The table below lists the mean nearest-neighbour distance and maximum zone-centre phonon frequency without LO shift of 13 crystals that contain tungsten, calculated with PET-OMat-S in UPET 0.3.1. The mean atomic mass is not a result of the calculations but follows directly from the formula.

```
crystal           mean nearest-neighbour distance (Å)  mean atomic mass (u)  max. phonon at Γ, no LO shift (cm⁻¹)
WSiO5 (Pm)                                     1.7540                    42                                   987
Zr2WSiO8 (R3m)                                 1.8168                    44                                  1082
WAsO4 (I4_1/a)                                 2.0638                    54                                   616
Gd2WSiO8 (I-4)                                 1.8553                    55                                   859
ZrWMoN3 (Imm2)                                 1.9953                    69                                   810
ZrWSi2Ge2 (Amm2)                               2.7423                    79                                   303
WSi2 (P4/mmm)                                  2.4250                    80                                   488
TiNiCuW (F-43m)                                2.6162                    88                                   215
HfW5Si9 (Fmm2)                                 2.5999                    90                                   403
TaWMoP3 (R3)                                   2.4806                    92                                   393
Co5RhW2 (Amm2)                                 2.5234                    96                                   297
Nb4W3 (R-3m)                                   2.7540                   132                                   216
TaW3 (Fm-3m)                                   2.7823                   183                                   195
```

The maximum zone-centre phonon frequency without LO shift ranges from 195 cm⁻¹ for TaW3 to 1082 cm⁻¹ for Zr2WSiO8. Crystals with a higher maximum zone-centre phonon frequency without LO shift mostly have a smaller mean nearest-neighbour distance. One case against the tendency: Zr2WSiO8, with a higher maximum zone-centre phonon frequency without LO shift than WSiO5 (1082 cm⁻¹ against 987 cm⁻¹), has a mean nearest-neighbour distance of 1.8168 Å, which is larger than the 1.7540 Å of WSiO5. Split by whether they contain oxygen, the crystals give mean values of maximum zone-centre phonon frequency without LO shift of 886 cm⁻¹ for the 4 that do and 369 cm⁻¹ for those that do not.